Crystals of four elements and their calculated formation energy, bulk modulus, shear modulus and Debye temperature

For this numerical experiment the formation energy, bulk modulus, shear modulus and Debye temperature of 7 crystals of four elements were calculated with PET-MAD-S 1.6, using UPET, and the results are collected in the following table.

| crystal | formation energy (eV/atom) | bulk modulus (GPa) | shear modulus (GPa) | elastic Debye temperature (K) |
|---|---|---|---|---|
| Hf2Nb3CN4 (Cm) | -1.40 | 240.82 | 136.71 | 537 |
| Mg3Be2Se4S (I-4m2) | -1.23 | 58.26 | 27.01 | 338 |
| Si3Ge5SnPb (P1) | 0.09 | 63.04 | 37.61 | 305 |
| CsRbZrF6 (P-3m1) | -3.71 | 27.67 | 13.40 | 224 |
| Zn3HgTe3Se (Cm) | -0.52 | 46.81 | 21.05 | 200 |
| Cd12TeSeS10 (P1) | -0.79 | 57.10 | 15.42 | 200 |
| CsRbPdCl6 (F-43m) | -1.45 | 11.92 | 7.14 | 156 |

The Debye temperature spans a range from 156 K for CsRbPdCl6 up to 537 K for Hf2Nb3CN4. Crystals with a higher Debye temperature tend to have a higher bulk modulus as well, although the trend is not strict. Not all crystals follow the trend, as CsRbZrF6 and Cd12TeSeS10 show. The Debye temperature is higher for CsRbZrF6 (224 K versus 200 K), but the bulk modulus of CsRbZrF6, 27.67 GPa, is lower than that of Cd12TeSeS10, 57.10 GPa.